Notes on mean nearest-neighbour distance and Young's modulus of crystals that contain phosphorus

For 11 crystals that contain phosphorus I calculated the mean nearest-neighbour distance and Young's modulus with PBEsol, using Quantum ESPRESSO. The results are in the table. The mean atomic mass column comes straight from the formula, not from the calculations.

| crystal | structure | mean nearest-neighbour distance (Å) | mean atomic mass (u) | Young's modulus (GPa) |
|---|---|---|---|---|
| B4PN3 | Pm | 1.62 | 14.53 | 603.2 |
| BPC2 | Pmm2 | 1.70 | 16.45 | 588.9 |
| Zr2PC | R-3m | 2.42 | 56.36 | 293.1 |
| ZrCoP | half-Heusler | 2.44 | 60.38 | 230.2 |
| Sc2AsPO8 | I-4m2 | 1.72 | 26.98 | 194.9 |
| Al3P2N | I-4m2 | 2.16 | 26.15 | 139.5 |
| La2AsP | P4/mmm | 3.02 | 95.93 | 110.3 |
| CdSiAsP | I2_12_12_1 | 2.36 | 61.60 | 92.7 |
| AlIn3P4 | P-4m2 | 2.48 | 61.92 | 90.5 |
| Ga6Sb5P | Pmm2 | 2.55 | 88.18 | 81.0 |
| SrCaPCl | P4/mmm | 2.85 | 48.53 | 73.7 |

- The Young's modulus ranges from 73.7 GPa for SrCaPCl to 603.2 GPa for B4PN3.
- As a rule in this table, a higher Young's modulus goes together with a smaller mean nearest-neighbour distance.
- An exception is Zr2PC: its Young's modulus is higher than that of Sc2AsPO8 (293.1 GPa against 194.9 GPa), yet its mean nearest-neighbour distance is larger (2.42 Å against 1.72 Å).